Band gap and effective electron mass of crystals that contain aluminium

Calculations with LAK in VASP were carried out for 10 crystals that contain aluminium. The table lists the resulting band gap and effective electron mass.

```
crystal       structure  band gap (eV)  electron mass (mₑ)
AlGaIn2N4            Cm          1.424                 0.2
InAlN2             P3m1          1.625                 0.2
Al4Sb3As          P-43m          1.225                 0.2
YAl2GaN4             Cm          2.862                 0.3
CaAl2C2           P-3m1          1.344                 0.4
ZrAlAu     half-Heusler          0.896                 0.5
BaHfAl2O6        P4/mmm          2.572                 0.6
BaZrAl2O6        P4/mmm          2.123                 0.7
ScAl2B3N6          P31m          4.203                 0.9
BaTiAl2O6        P4/mmm          0.651                 1.1
```

Replacing one element by the next one down its group lowered the effective electron mass each time (BaTiAl2O6 1.1 mₑ, BaZrAl2O6 0.7 mₑ, BaHfAl2O6 0.6 mₑ). Across these crystals, the band gap gave no useful indication of the effective electron mass. A mean effective electron mass of 0.8 mₑ was found for the 3 crystals that contain oxygen, compared with 0.4 mₑ for the remainder.